The following table holds electron affinity, band gap, ionisation energy and surface energy of 7 films that contain sulfur, as computed with PBEsol in GPAW 26.7.0.

```
crystal         crystal structure    film  electron affinity (eV)  band gap (eV)  ionisation energy (eV)  surface energy (J/m²)
SnS(110)                rock salt  12.2 Å                    3.84          0.513                   4.350                   0.28
Hg3Te2S(11-20)               P3m1   6.7 Å                    4.34          0.790                   5.131                   0.18
Y2SO2(11-20)                P-3m1   5.6 Å                    2.14          2.062                   4.200                   1.34
BaS(110)                rock salt  20.2 Å                    2.29          1.561                   3.853                   0.72
Ag2SO4(010)                  Fddd  11.3 Å                    4.89          1.212                   6.104                   0.24
CsLuS2(11-20)            P6_3/mmc   9.9 Å                    1.90          2.045                   3.940                   0.58
CdPb2S3(100)                 Immm   4.0 Å                    3.04          1.845                   4.887                   0.27
```

We see a general tendency for a higher ionisation energy to go with a lower surface energy. Y2SO2(11-20) and BaS(110) do not fit the tendency. With the higher ionisation energy (4.200 eV against 3.853 eV), Y2SO2(11-20) still has the higher surface energy (1.34 J/m² against 0.72 J/m²). Y2SO2(11-20) has the highest surface energy in the table, at 1.34 J/m², and Hg3Te2S(11-20) the lowest, at 0.18 J/m².